**Table of lattice parameter c and minimum optical phonon frequency for crystals with the hcp structure**

This entry lists 11 crystals with the hcp structure together with their lattice parameter c and minimum optical phonon frequency, which I obtained from PBEsol calculations in VASP.

```
crystal,c (Å),min. optical phonon at Γ (cm⁻¹)
Gd,5.6998,58
Rh,4.3288,159
Sr,6.8837,41
Lu,5.3692,73
K,7.7174,33
Ba,7.0984,28
Hf,4.9893,80
Ni,4.0195,142
Be,3.5619,472
Sm,5.9192,43
Ta,5.0871,-66
```

In this set the lattice parameter c is smallest for Be (3.5619 Å) and largest for K (7.7174 Å). Where the lattice parameter c is larger, the minimum optical phonon frequency tends to be lower, with some exceptions. Compare Sr with Ta: the first has the larger lattice parameter c (6.8837 Å against 5.0871 Å) and still the higher minimum optical phonon frequency (41 cm⁻¹ against -66 cm⁻¹). A negative value in this table of phonon frequencies stands for an imaginary frequency. I take that to mean the structure is not stable in this form.